**Data for crystals that contain copper: formation energy and density**

Values of formation energy and density are given for 19 crystals that contain copper. They were obtained from r2SCAN calculations run in the unnamed code.

\begin{tabular}{lrr}
\hline
crystal & formation energy (eV/atom) & density (g/cm³) \\
\hline
Ni3CuBi2 (P-6m2) & 0.377 & 11.458 \\
CuIr (P4/mmm) & 0.273 & 16.266 \\
InCuSn2 (P-6m2) & 0.200 & 7.317 \\
NiCuAg2Sn4 (C2/m) & -0.012 & 8.310 \\
In2Cu (I4/mcm) & -0.027 & 8.310 \\
Cu4PdSn (C2) & -0.074 & 9.697 \\
Nb2CuRu (I4/mmm) & -0.078 & 9.557 \\
Cd8CuPt3 (Pm-3m) & -0.184 & 10.071 \\
NiCu2PtSi4 (Pm) & -0.208 & 7.601 \\
Al5CuWMo (P4/mmm) & -0.237 & 6.859 \\
CuPd2Sn (Pmmm) & -0.326 & 10.651 \\
In2CuAsTe2 (I-4m2) & -0.371 & 5.803 \\
InCuTeS (P1) & -0.454 & 5.511 \\
GaCuTeS (Cc) & -0.499 & 5.378 \\
SrNiCuAs2 (I-4m2) & -0.658 & 6.472 \\
CaCuSe2 (P4/mmm) & -1.046 & 4.726 \\
NaCuO (I4/mmm) & -1.101 & 3.814 \\
CuBiF4 (Cmmm) & -1.939 & 6.321 \\
Mg4CuO5 (I4/m) & -2.479 & 4.299 \\
\hline
\end{tabular}

The formation energy ranges from −2.479 eV/atom for Mg4CuO5 to 0.377 eV/atom for Ni3CuBi2. Crystals with a higher density tend to have a higher formation energy. An exception is CuPd2Sn: its density is higher than that of InCuSn2 (10.651 g/cm³ against 7.317 g/cm³), yet its formation energy is lower (−0.326 eV/atom against 0.200 eV/atom).

Whether each of these crystals can actually be made is not determined by such calculations, and some are known only on paper.